Mean nearest-neighbour distance and minimum direct gap across a set of crystals that contain selenium

These 7 crystals that contain selenium are listed with their mean nearest-neighbour distance and minimum direct gap, which we calculated with PBEsol in VASP 6.6.1. The formula alone gives the mean atomic mass. It does not depend on the calculations.

\begin{tabular}{lrrr}
\hline
crystal & mean nearest-neighbour distance (Å) & minimum direct gap (eV) & mean atomic mass (u) \\
\hline
TiHg2Se4 (I-4) & 2.4780 & 1.07 & 109 \\
Mg3CdHgSe4S (Pm) & 2.5486 & 0.64 & 73 \\
Zn3Cd2Se5 (R3m) & 2.4789 & 0.67 & 82 \\
Mg2Pb2Te3Se (Fmm2) & 2.7609 & 1.21 & 116 \\
Pb5SeS4 (I-4m2) & 2.8428 & 0.56 & 124 \\
Sc4Te3Se3 (C2) & 2.7191 & 0.75 & 80 \\
Mg5Se2S3 (Cm) & 2.4709 & 2.75 & 38 \\
\hline
\end{tabular}

A higher mean atomic mass usually comes with a larger mean nearest-neighbour distance here, with some exceptions. The trend fails for TiHg2Se4 and Mg3CdHgSe4S. TiHg2Se4 leads in mean atomic mass, 109 u to 73 u, and yet its mean nearest-neighbour distance of 2.4780 Å is smaller than the 2.5486 Å of Mg3CdHgSe4S. The largest mean nearest-neighbour distance belongs to Pb5SeS4, at 2.8428 Å, and the smallest mean nearest-neighbour distance to Mg5Se2S3, at 2.4709 Å.